# Calculated shear modulus and maximum zone-centre phonon frequency without LO shift of crystals that contain lanthanum

Consider the following 8 crystals that contain lanthanum. Their shear modulus and maximum zone-centre phonon frequency without LO shift were calculated using SevenNet at the SevenNet-l3i5 level, and the results are given in the table. The mean atomic mass is not a result of the calculations. It follows directly from the chemical formula.

\begin{tabular}{lrrrr}
\hline
crystal & structure & mean atomic mass (u) & shear modulus (GPa) & max. phonon at Γ, no LO shift (cm⁻¹) \\
\hline
LaLuAl2O6 & P-3m1 & 46 & 64 & 810 \\
La2FeSiO6 & P-1 & 46 & 37 & 735 \\
KLaIrO4 & I4mm & 62 & 48 & 561 \\
RbLaRu2O6 & P4/mmm & 52 & 64 & 531 \\
Ba3LaSi8 & Cmmm & 65 & 18 & 350 \\
La3ZrO & Pm-3m & 105 & 18 & 230 \\
LaMg7 & P4/mmm & 39 & 11 & 204 \\
LaMnZn2 & P4/mmm & 81 & 26 & 169 \\
\hline
\end{tabular}

Averaged over the 5 crystals that contain oxygen, the shear modulus comes to 46 GPa, compared with 18 GPa for the rest. Crystals with a higher shear modulus tend, on the whole, to have a higher maximum zone-centre phonon frequency without LO shift as well. Compare RbLaRu2O6 with La2FeSiO6. The shear modulus of RbLaRu2O6 is higher (64 GPa against 37 GPa), while its maximum zone-centre phonon frequency without LO shift is lower (531 cm⁻¹ against 735 cm⁻¹).